Results: defect formation energy and maximum gap near the Fermi level for point defects in crystals that contain nitrogen

Below are the defect formation energy and maximum gap near the Fermi level for 13 point defects in crystals that contain nitrogen. All values are my own calculations, done with PBEsol in Quantum ESPRESSO.

| crystal | crystal structure | defect | defect formation energy (eV) | max. gap near the Fermi level (eV) |
|---|---|---|---|---|
| AlGa2N3 | Cm | Al-on-Ga antisite (site 3 of 4), cell of 24 atoms | -1.78 | 2.706 |
| YSc2InN4 | I-4m2 | Y-on-Sc antisite (site 1 of 2), cell of 32 atoms | 0.47 | 0.688 |
| YSc3InN5 | R3m | H interstitial, cell of 31 atoms | 0.62 | 0.429 |
| Ge3Sn3N8 | Pm | N vacancy (site 2 of 8), cell of 27 atoms | 1.84 | 0.796 |
| ZnCdC4S4N4 | I-4 | C vacancy, cell of 27 atoms | 1.85 | 0.872 |
| Si2GeN4 | Cc | H interstitial, cell of 29 atoms | 2.35 | 3.062 |
| Zr3Si3N8 | R3 | N vacancy (next to 1 Si), cell of 27 atoms | 3.31 | 1.396 |
| Sc5AlN6 | P2/m | N vacancy (site 3 of 4), cell of 23 atoms | 3.51 | 0.413 |
| GaInN2 | Pmc2_1 | Ga vacancy, cell of 31 atoms | 7.54 | 0.315 |
| GaAlN2 | P3m1 | Ga interstitial, cell of 37 atoms | 9.03 | 1.238 |
| Al2GaN3 | Cm | Al vacancy (site 4 of 4), cell of 35 atoms | 9.46 | 2.411 |
| Sc3GaN4 | P-43m | Sc vacancy, cell of 31 atoms | 9.56 | 1.322 |
| Ge2SiN4 | P2_1/m | Ge vacancy (site 2 of 2), cell of 27 atoms | 9.58 | 2.150 |

There is no clear tendency linking maximum gap near the Fermi level and defect formation energy among these entries. The maximum gap near the Fermi level ranges from 0.315 eV for the Ga vacancy in GaInN2 to 3.062 eV for the H interstitial in Si2GeN4.